Calculated quantities: gap between filled and empty levels and maximum shift of a host atom. Set: 16 point defects in crystals that contain oxygen. Method: rev-vdW-DF2. Program: VASP.

```
crystal	crystal structure	defect	gap between filled and empty levels (eV)	max. shift of a host atom (Å)
MgO	rock salt	O vacancy, cell of 31 atoms	3.185	0.01
SiO2	I4/mcm	Si interstitial, cell of 25 atoms	2.078	0.85
MgPb3O4	P4mm	O vacancy (2-fold site), cell of 31 atoms	0.656	0.08
Hg2SO4	P2/c	S vacancy, cell of 27 atoms	0.523	1.46
CrBrO	Pmmn	Br vacancy, cell of 23 atoms	0.430	0.13
MgSnO2	Pm	O vacancy (site 4 of 6), cell of 23 atoms	0.231	0.31
AlCoBi2O6	Pmm2	O vacancy (next to 2 Al), cell of 29 atoms	0.068	0.98
NiSnCl2O2	Pmm2	Cl vacancy (next to 2 Ni), cell of 23 atoms	0.056	0.18
PbO	P4/nmm	Pb vacancy, cell of 31 atoms	0.000	0.21
AlHO2	Cmc2_1	H vacancy, cell of 31 atoms	0.000	0.16
Mg2H2O3	P-3m1	H vacancy, cell of 27 atoms	0.000	0.30
NiH2O2	P-3m1	Ni vacancy, +0.75% biaxial strain in the (0001) plane, cell of 44 atoms	0.000	1.51
AgNO2	Imm2	Ag vacancy, cell of 31 atoms	0.000	0.32
SnPb2O3	P2_1/m	Li interstitial, cell of 25 atoms	0.000	0.43
CdH2O2	P-3m1	Cd vacancy, cell of 29 atoms	0.000	0.61
WMoO4	P-6m2	Mo vacancy, +2% biaxial strain in the (0001) plane, cell of 23 atoms	0.000	0.16
```

Gap between filled and empty levels and maximum shift of a host atom do not follow each other in any evident way here. Of all entries, the Ni vacancy in NiH2O2 has the largest maximum shift of a host atom, 1.51 Å, and the O vacancy in MgO the smallest, 0.01 Å.